Below you'll find 10 crystals of space group Pmc2_1 with their band gaps. These are calculated values. The method was HSEsol, run in VASP. I took structures that had already been relaxed with PBE. Unlike the other columns, the mean atomic mass is fixed by the formula.

```
crystal,mean atomic mass (u),band gap (eV)
ZrSiO4,30.6,6.061
YGaN2,46.7,2.229
Cd2SeS,84.0,1.481
MgZn3O4,35.6,2.760
MgZnSnO4,38.9,3.284
Cu2IBr,83.5,2.219
ZnCdSnO4,51.5,1.949
Cu2ICl,72.4,2.271
GaAlN2,31.2,4.124
Cu2IF,68.2,2.425
```

The band gap of ZrSiO4 is the largest here, 6.061 eV. The band gap of Cd2SeS is the smallest, 1.481 eV. Crystals with a larger band gap mostly have a lower mean atomic mass. It is a tendency, not a strict rule. Against this, Cu2ICl has a larger band gap than ZnCdSnO4 (2.271 eV against 1.949 eV). Its mean atomic mass, 72.4 u, is higher than that of ZnCdSnO4, 51.5 u. Moving one element down its group, we get Cu2IF 2.425 eV, Cu2ICl 2.271 eV, Cu2IBr 2.219 eV. The band gap is lower at each step. With 2.229 eV and 2.219 eV, YGaN2 and Cu2IBr are close in band gap. In mean atomic mass they are not, at 46.7 u against 83.5 u.